The following values of surface energy and ionisation energy for 12 films with (11-20) faces are calculated, not measured. The calculations used PBE as implemented in the unnamed plane-wave code.

```
crystal,crystal structure,film,surface energy (J/m²),ionisation energy (eV)
CuScO2(11-20),P6_3/mmc,8.1 Å,0.993,4.247
In2CO(11-20),P3m1,7.4 Å,0.864,4.899
Al2AsP(11-20),R3m,6.0 Å,0.834,5.440
Sc2SeC(11-20),R3m,9.5 Å,0.623,3.782
NaNdS2(11-20),R-3m,4.1 Å,0.604,4.459
CdS(11-20),wurtzite,4.2 Å,0.270,6.165
Cd2TeSe(11-20),P3m1,6.8 Å,0.196,5.615
CdHgTeSe(11-20),P3m1,6.8 Å,0.141,5.440
CaIF(11-20),P6_3/mmc,8.3 Å,0.128,5.802
Hg5Te3Se2(11-20),R3m,6.9 Å,0.119,5.112
ScSb3Te2Se(11-20),R3m,8.3 Å,-0.144,4.234
ZrCdSeC(11-20),P3m1,8.0 Å,-0.168,4.610
```

Knowing the surface energy of a crystal in this set gives little indication of its ionisation energy.